**A comparison of ionisation energy, electron affinity and band gap in films that contain yttrium**

For each of 8 films that contain yttrium, the ionisation energy, electron affinity and band gap given in the table were obtained from HSE06@PBE calculations carried out with GPAW. Structural relaxation was carried out beforehand with a different method, PBE.

```
crystal,crystal structure,film,ionisation energy (eV),electron affinity (eV),band gap (eV)
LuYO3(11-20),P3m1,5.4 Å,5.3,1.506,3.834
Ba2YTaO6(110),Fm-3m,9.0 Å,6.5,2.766,3.743
Y2O3(11-20),P-3m1,5.5 Å,5.1,1.455,3.645
YAlGaN3(100),P2_1,5.1 Å,4.2,1.706,2.538
YAl3N4(100),C2/m,14.8 Å,4.4,2.222,2.210
YInB2N4(010),Cm,5.8 Å,5.2,3.266,1.887
Y2Te2O(11-20),P-6m2,8.0 Å,4.7,2.901,1.792
YZnAsO(100),P4/nmm,5.9 Å,3.9,2.955,0.981
```

Of all entries, LuYO3(11-20) has the largest band gap and YZnAsO(100) the smallest band gap, at 3.834 eV and 0.981 eV respectively. An inverse relation between electron affinity and band gap is apparent. Crystals whose electron affinity is larger generally have a smaller band gap, though not in every case. An exception is Ba2YTaO6(110). Its electron affinity (2.766 eV) is larger than that of YAlGaN3(100) (1.706 eV), yet its band gap, 3.743 eV, is larger than the 2.538 eV of YAlGaN3(100).